Table of Fermi velocity, mean nearest-neighbour distance and density of states near the Fermi level for crystals of two elements

Calculated Fermi velocity, mean nearest-neighbour distance and density of states near the Fermi level of 8 crystals of two elements (revPBE, Quantum ESPRESSO).

```
crystal           mean Fermi velocity (×10⁵ m/s)  mean nearest-neighbour distance (Å)  DOS within 0.2 eV of the Fermi level (states/eV per atom)
V2C (CdI2 type)                             2.08                                2.029                                                      0.524
NiRu2 (fluorite)                            3.26                                2.441                                                      1.750
Ta2C (CdI2 type)                            4.53                                2.201                                                      0.237
TaAl (R-3m)                                 4.69                                2.899                                                      0.633
NiAs (NiAs type)                            5.16                                2.474                                                      0.621
NiBi (NiAs type)                            5.75                                2.704                                                      0.691
WMo2 (I4/mmm)                               6.70                                2.749                                                      0.579
ZrS (rock salt)                             7.79                                2.624                                                      0.671
```

ZrS has the highest Fermi velocity (7.79 ×10⁵ m/s), V2C the lowest Fermi velocity (2.08 ×10⁵ m/s). In most cases a crystal with a higher Fermi velocity also has a larger mean nearest-neighbour distance. ZrS is an exception: its Fermi velocity is higher than that of TaAl (7.79 ×10⁵ m/s against 4.69 ×10⁵ m/s), yet its mean nearest-neighbour distance is smaller (2.624 Å against 2.899 Å).